**Mean nearest-neighbour distance, formation energy and net spin moment per atom computed for crystals that contain cobalt**

What follows are calculated mean nearest-neighbour distance, formation energy and net spin moment per atom for 9 crystals that contain cobalt. I did the calculations in SIESTA at the optB88-vdW level.

| crystal | structure | mean nearest-neighbour distance (Å) | formation energy (eV/atom) | net moment per atom (μB) |
|---|---|---|---|---|
| TiCo2Ni | P4/mmm | 2.535 | -0.38 | 0.36 |
| MgZnCo2F10 | C2 | 1.928 | -2.43 | 0.57 |
| Co2NiRu | P4/mmm | 2.538 | 0.14 | 0.91 |
| CoPdSi2 | Pmmn | 2.391 | -0.29 | 0.08 |
| CoNiPd2 | Cm | 2.540 | 0.06 | 0.79 |
| Ca2CoAg | P4/mmm | 2.995 | -0.02 | 0.15 |
| CoCuAg | P3m1 | 2.572 | 0.30 | 0.00 |
| CoCuPt | P3m1 | 2.565 | 0.05 | 0.00 |
| CoAg2Au | Pmm2 | 2.801 | 0.28 | 0.44 |

- The spread in mean nearest-neighbour distance is set by Ca2CoAg, at 2.995 Å, and MgZnCo2F10, at 1.928 Å.
- There is a loose tendency for crystals with a larger mean nearest-neighbour distance to have a higher formation energy too.
- Ca2CoAg and Co2NiRu don't fit the trend. Although Ca2CoAg has the larger mean nearest-neighbour distance (2.995 Å versus 2.538 Å), its formation energy is lower: -0.02 eV/atom against 0.14 eV/atom.